**Defect formation energy and outward shift of the neighbours of point defects in crystals that contain arsenic**

For 19 point defects in crystals that contain arsenic, the defect formation energy and outward shift of the neighbours were computed at the PBE level with the unnamed plane-wave code. The table gives the results.

```
crystal        crystal structure                                                      defect  defect formation energy (eV)  mean outward shift of neighbours (Å)
Zr2As3P                       Pm                  As vacancy (site 5 of 6), cell of 23 atoms                           2.3                                 0.015
Sn6As3I2Cl                  C2/m                                 I vacancy, cell of 35 atoms                           1.7                                -0.150
AlInBiAs                      Pm           Bi-on-In antisite (site 1 of 2), cell of 32 atoms                           0.8                                 0.146
AlInAs2                     Ima2           Al-on-In antisite (site 1 of 2), cell of 32 atoms                          -0.5                                -0.134
TaNb3AsP3                     Cm                   P vacancy (site 3 of 3), cell of 23 atoms                           4.3                                 0.018
AlGaAsN                     P3m1                                Ga vacancy, cell of 35 atoms                           1.0                                 0.525
AlGa2In3As3P3               P31m  P-on-As antisite (next to 1 Al and 3 In), cell of 36 atoms                          -0.2                                -0.064
Ca3VAs2C                   P-6m2                          As-on-C antisite, cell of 28 atoms                          -2.3                                 0.506
In4SbAsP2                   Amm2         In vacancy (next to 2 As and 2 P), cell of 31 atoms                           3.4                                -0.226
TaAsBr                         –                         Ta vacancy, sheet, cell of 35 atoms                           0.9                                -0.001
CuAsH2O4                  Pna2_1                   O vacancy (site 1 of 4), cell of 31 atoms                           1.2                                -0.239
TaSiAs                    P4/nmm                         Si-on-Ta antisite, cell of 24 atoms                           4.0                                 0.006
Al4SbAs2P                  P-42m                          As-on-P antisite, cell of 64 atoms                           0.2                                 0.071
Ga4Sb2AsP                     Pm            P-on-Ga antisite (site 1 of 4), cell of 32 atoms                           1.8                                 0.027
In5As3P2                    Imm2                 In vacancy (next to 4 As), cell of 29 atoms                           3.3                                -0.360
AlIn2As3                    P3m1                  Al vacancy (site 1 of 2), cell of 47 atoms                           3.6                                 0.005
Ga3AsP2                     P3m1            As-on-P antisite (site 1 of 2), cell of 24 atoms                           0.2                                 0.058
Al2In2AsP3                  Amm2           As-on-Al antisite (next to 4 P), cell of 32 atoms                           2.4                                 0.135
AlGa5As6                      R3           As-on-Ga antisite (site 3 of 3), cell of 48 atoms                           1.8                                 0.124
```

The defect formation energy is highest for the P vacancy in TaNb3AsP3 at 4.3 eV and lowest for the As-on-C antisite in Ca3VAs2C at -2.3 eV. Across the table, the outward shift of the neighbours and the defect formation energy vary without a clear connection. Defect energies are given for neutral defects, with atoms exchanged with the pure elements.